# Crystals that contain tin: formation energy and volume per atom

Calculations with r2SCAN in the unnamed code give the formation energy and volume per atom of the 11 crystals that contain tin shown in the table.

```
crystal	structure	formation energy (eV/atom)	volume per atom (Å³)
Si4SnC5	P3m1	-0.020	11.42
Sn2C	antifluorite	1.495	20.96
Zr2TiSnO8	Pmma	-3.105	12.10
Sn3Bi	I-42d	0.127	29.18
Sn3Pb	I-42d	0.117	28.96
CuAg6Pd5Sn4	Fmm2	-0.183	17.09
SnPb3Te4	Pm-3m	-0.441	34.27
Cu3Sn	Pmmn	0.032	14.03
SnC7	P-43m	1.352	8.09
Au2Sn	I4/mmm	-0.043	20.11
Nb8Sn	I4/mmm	-0.052	18.46
```

No consistent connection between formation energy and volume per atom appears in the table. The 3 crystals that contain carbon have a mean formation energy of 0.942 eV/atom, the others one of −0.444 eV/atom. Of the crystals listed, Sn2C has the highest formation energy (1.495 eV/atom) and Zr2TiSnO8 the lowest formation energy (−3.105 eV/atom).